**Calculated change in volume per atom and distance to the site's neighbours of point defects in crystals that contain germanium**

The table below lists the change in volume per atom and distance to the site's neighbours of 7 point defects in crystals that contain germanium. All values were calculated with GFN1-xTB in tblite 0.8.0.

```
crystal    crystal structure                                                               defect  change in volume (%)  mean distance to neighbours (Å)
Si5Ge6Sn                Pmm2                                            B-doped, cell of 24 atoms                 -3.43                            2.217
Si3Ge                    R3m  B-doped, +4.5% biaxial strain in the (0001) plane, cell of 28 atoms                 -1.88                            2.255
Si4Ge7Sn                P3m1                                                                25% P                 -0.83                            2.518
Ge3Sn                 P6_3mc                                                               25% Al                 -0.70                            2.553
Si2Ge13Sn               P3m1                                                             2.56% In                 -0.07                            2.699
Si3GeSn4                Pmm2                                                             8.33% As                  0.21                            2.570
Si2Ge3Sn               I-4m2                        25% Ga, +1% biaxial strain in the (001) plane                  1.82                            2.533
```

The distance to the site's neighbours is largest for Si2Ge13Sn with 2.56% In (2.699 Å) and smallest for B-doped Si5Ge6Sn (2.217 Å). In most cases, a larger distance to the site's neighbours goes together with a larger change in volume per atom. Si2Ge13Sn with 2.56% In is an exception to this trend: its distance to the site's neighbours is larger than that of Si2Ge3Sn with 25% Ga (2.699 Å against 2.533 Å), yet its change in volume per atom is smaller (-0.07 % against 1.82 %).